# Table of volumes per atom, crystals that contain thallium

Calculations with PBE in the unnamed plane-wave code gave the volumes per atom shown here. The set covers 8 crystals that contain thallium. Mean atomic mass comes from the formula, not from the calculations.

```
crystal              mean atomic mass (u)  volume per atom (Å³)
GaTlF4 (I-4m2)                       58.3                 19.16
CsTlSnF6 (P3m1)                      63.3                 21.64
La2MgTlAg4 (P4/mmm)                 117.2                 24.28
AlTlAsP (Pm)                         84.3                 25.73
ZnTlCuSb2 (Pmmm)                    115.4                 25.89
In3TlCdAs4Se (R3m)                  104.0                 30.17
InTl3CdAs4Se (R3m)                  121.9                 31.23
Tl5BiSb4 (I-4m2)                    171.8                 39.99
```

A larger volume per atom usually goes with a higher mean atomic mass in this table. In3TlCdAs4Se goes against this. Its volume per atom is larger than that of La2MgTlAg4 (30.17 Å³ against 24.28 Å³). Yet its mean atomic mass is lower (104.0 u against 117.2 u). The volume per atom spans from 19.16 Å³ for GaTlF4 to 39.99 Å³ for Tl5BiSb4.